Using SIESTA with PW91, we calculated the density of states near the Fermi level and maximum atomic spin moment of 6 point defects in crystals that contain oxygen, and the results are collected in the table. Geometries come from an earlier relaxation with PBEsol.

| crystal | crystal structure | defect | DOS within 0.4 eV of the Fermi level (states/eV per atom) | max. spin moment of an atom (μB) |
|---|---|---|---|---|
| Fe2CuO4 | spinel | Na-doped, cell of 28 atoms | 0.7 | 1.39 |
| Fe3Co3O8 | R-3m | Fe-on-Co antisite (6-fold site), cell of 28 atoms | 0.7 | 2.30 |
| NaCdO2 | R-3m | 14.3% Mn | 0.5 | 2.03 |
| MnCrO4 | Cmmm | Mn vacancy, cell of 23 atoms | 0.3 | 2.48 |
| CrO2 | P4_2/mnm | O vacancy, cell of 23 atoms | 0.3 | 2.27 |
| Li3FeCo2O6 | C2/m | O vacancy (next to 1 Co, 2 Fe and 3 Li), cell of 35 atoms | 0.2 | 3.93 |

Values of maximum atomic spin moment range from 1.39 μB for Na-doped Fe2CuO4 up to 3.93 μB for the O vacancy in Li3FeCo2O6. Sorting by density of states near the Fermi level shows a tendency: the higher the density of states near the Fermi level, the smaller the maximum atomic spin moment, with some departures. The Fe-on-Co antisite in Fe3Co3O8 and NaCdO2 with 14.3% Mn run against this tendency: the Fe-on-Co antisite in Fe3Co3O8 has the higher density of states near the Fermi level of the two (0.7 states/eV per atom against 0.5 states/eV per atom), yet its maximum atomic spin moment is larger (2.30 μB against 2.03 μB).